Computed mean nearest-neighbour distance and surface energy for films with (001) faces

Below are calculated values for 11 films with (001) faces. The table gives the mean nearest-neighbour distance and surface energy, computed with PET-MAD-S 1.6+D3(BJ) in UPET.

```
crystal         crystal structure    film  mean nearest-neighbour distance (Å)  surface energy (J/m²)
ZrHfO4(001)                  P2_1  10.5 Å                               2.0233                   3.07
TiPtSi(001)                  Pnma  14.7 Å                               2.4573                   2.85
RuGe(001)                   P2_13   9.6 Å                               2.4689                   2.27
LiAlO2(001)              P4_12_12   6.3 Å                               1.7321                   2.01
ScN(001)                rock salt  13.5 Å                               2.2005                   1.82
TaNO(001)                    C2/m   6.4 Å                               1.9300                   1.36
ThS2(001)                    Pnma  12.8 Å                               2.7796                   1.08
Sr2TiO4(001)               I4/mmm  18.8 Å                               2.1181                   0.94
AlBiO3(001)                  C2/m  13.5 Å                               1.9675                   0.64
NaF(001)                rock salt  13.9 Å                               2.2813                   0.54
Na4ZnCdS4(001)               I222  16.3 Å                               2.5413                   0.47
```

The surface energy is highest for ZrHfO4(001) (3.07 J/m²) and lowest for Na4ZnCdS4(001) (0.47 J/m²). The surface energy does not follow the mean nearest-neighbour distance in any clear way here.